For 10 crystals that contain oxygen, the volume per atom and maximum zone-centre phonon frequency without LO shift shown below come from calculations with MACE-MPA-0, run in MACE 0.3.16.

| crystal | structure | volume per atom (Å³) | max. phonon at Γ, no LO shift (cm⁻¹) |
|---|---|---|---|
| Ti2SnO6 | C222 | 21.428 | 868.81 |
| Ca3Ti2SnO9 | P4/mmm | 12.337 | 821.02 |
| AlAuO2 | P3m1 | 13.620 | 796.96 |
| HfVGe2O8 | C222 | 11.967 | 762.56 |
| Sr2CaTi2O7 | I4mm | 12.927 | 701.42 |
| TiNb2VO8 | Pmmm | 11.596 | 651.48 |
| MnCrO4 | Cmmm | 9.870 | 637.55 |
| ZrSnO3 | P4mm | 15.208 | 574.86 |
| Mn2CoSnO6 | R3 | 11.057 | 547.72 |
| LaYO3 | P3m1 | 15.284 | 456.96 |

Whatever connection there may be between volume per atom and maximum zone-centre phonon frequency without LO shift, it does not show up in these numbers. Looking at volume per atom alone, Ti2SnO6 leads with 21.428 Å³, and MnCrO4 trails with 9.870 Å³.